# Results for point defects in crystals that contain phosphorus: maximum gap near the Fermi level and maximum atomic spin moment

We ran LDA calculations in Quantum ESPRESSO 7.5 for 6 point defects in crystals that contain phosphorus, and the table shows the resulting maximum gap near the Fermi level and maximum atomic spin moment.

\begin{tabular}{lrrrr}
\hline
crystal & crystal structure & defect & max. gap near the Fermi level (eV) & max. spin moment of an atom (μB) \\
\hline
Ga3PO7 & R3m & Ga vacancy, cell of 32 atoms & 3.319 & 0.43 \\
K3P & P6\_3/mmc & K vacancy (9-fold site), cell of 23 atoms & 0.335 & 0.17 \\
Ga2AsP & P-4m2 & P interstitial, cell of 33 atoms & 0.537 & 0.10 \\
Mg3P2 & Ia-3 & Ge-doped, cell of 40 atoms & 0.943 & 0.19 \\
SbPO5 & C2/c & N-doped, cell of 28 atoms & 1.841 & 0.46 \\
GaAlP2 & P-4m2 & P vacancy (next to 4 Al), cell of 31 atoms & 0.754 & 0.05 \\
\hline
\end{tabular}

The largest maximum atomic spin moment in this set belongs to N-doped SbPO5 (0.46 μB). The smallest belongs to the P vacancy in GaAlP2 (0.05 μB). On the whole, maximum gap near the Fermi level and maximum atomic spin moment rise together here: a larger maximum gap near the Fermi level usually comes with a larger maximum atomic spin moment. An example that goes the other way: the maximum gap near the Fermi level of the P vacancy in GaAlP2 (0.754 eV) is larger than that of the K vacancy in K3P (0.335 eV), and still the P vacancy in GaAlP2 has a smaller maximum atomic spin moment, 0.05 μB compared with 0.17 μB.